For each of 8 crystals with the zinc-blende structure, the file records the Young's modulus and lattice parameter a as calculated with PBE using VASP.

| crystal | Young's modulus (GPa) | a (Å) |
|---|---|---|
| BeTe | 97.61 | 5.6680 |
| NbC | 184.28 | 4.8369 |
| TiC | 107.56 | 4.7295 |
| BeSe | 129.43 | 5.1814 |
| BeS | 160.62 | 4.8763 |
| RbF | 8.15 | 6.2862 |
| YTe | 5.76 | 6.8651 |
| TaC | 221.13 | 4.8329 |

On the whole, lattice parameter a and Young's modulus move in opposite directions: where the lattice parameter a is larger, the Young's modulus tends to be lower. NbC and TiC go against this tendency. The lattice parameter a of NbC is larger (4.8369 Å compared with 4.7295 Å), but its Young's modulus, at 184.28 GPa, is higher than the 107.56 GPa of TiC. The mean Young's modulus is 170.99 GPa for the 3 crystals that contain carbon and 80.31 GPa for those that do not. The values of Young's modulus span from 5.76 GPa (YTe) up to 221.13 GPa (TaC). The series BeS 160.62 GPa, BeSe 129.43 GPa, BeTe 97.61 GPa replaces one element by the next member of its group each time, and the Young's modulus decreases throughout.